The table below lists the calculated formation energy, density and mean nearest-neighbour distance of 7 crystals that contain zirconium, obtained with PBEsol in GPAW.

| crystal | structure | formation energy (eV/atom) | density (g/cm³) | mean nearest-neighbour distance (Å) |
|---|---|---|---|---|
| Zr3Hf2Pb | P-6m2 | −0.07 | 10.2 | 3.105 |
| ZrTa | R-3m | 0.24 | 11.4 | 3.027 |
| ZrTiCN | P4/mmm | −1.42 | 6.2 | 2.215 |
| ZrSnSe2S2 | Cmm2 | −0.78 | 4.9 | 2.545 |
| ZrHfNb2N4 | P3m1 | −1.59 | 9.7 | 2.203 |
| CaZrAl2O6 | P4/mmm | −2.99 | 4.8 | 1.971 |
| ZrNiPt2Ge4 | Pm | −0.46 | 10.5 | 2.477 |

Reading down the column, ZrTa has the highest formation energy, 0.24 eV/atom, and CaZrAl2O6 the lowest, −2.99 eV/atom. As a rule, though not without exceptions, a higher formation energy goes together with a larger mean nearest-neighbour distance in this table. Compare ZrTa with Zr3Hf2Pb. With 0.24 eV/atom against −0.07 eV/atom, ZrTa has the higher formation energy, and still its mean nearest-neighbour distance is smaller: 3.027 Å against 3.105 Å.

These calculations say nothing about whether each crystal can be made, and some are known only on paper.